Formation energy, volume per atom, band gap and effective hole mass of 6 crystals of four elements, from PBE+D3(BJ) calculations in VASP.

\begin{tabular}{lrrrr}
\hline
crystal & formation energy (eV/atom) & volume per atom (Å³) & band gap (eV) & hole mass (mₑ) \\
\hline
Sc4Bi2Te8Se (Cm) & -0.883 & 29.9 & 0.47 & 0.342 \\
Ga2In2TeSe3 (Cm) & -0.437 & 28.2 & 0.32 & 0.120 \\
Y2TeSeO (R3m) & -2.239 & 22.4 & 0.38 & 0.294 \\
Mo3TeSe4S (Cm) & -0.651 & 20.1 & 0.69 & 0.948 \\
Ta2Re2Se3S5 (Pm) & -0.866 & 18.6 & 0.53 & 0.999 \\
ZrGePb2O6 (Pmm2) & -2.011 & 13.8 & 2.23 & 0.535 \\
\hline
\end{tabular}

- Crystals with a larger effective hole mass mostly have a larger band gap.
- An exception is Ta2Re2Se3S5: its effective hole mass is larger than that of ZrGePb2O6 (0.999 mₑ against 0.535 mₑ), yet its band gap is smaller (0.53 eV against 2.23 eV).
- Of all entries, ZrGePb2O6 has the largest band gap and Ga2In2TeSe3 the smallest band gap, with 2.23 eV and 0.32 eV.

Some of these crystals exist only on paper, and calculations of this kind cannot tell whether they can be made.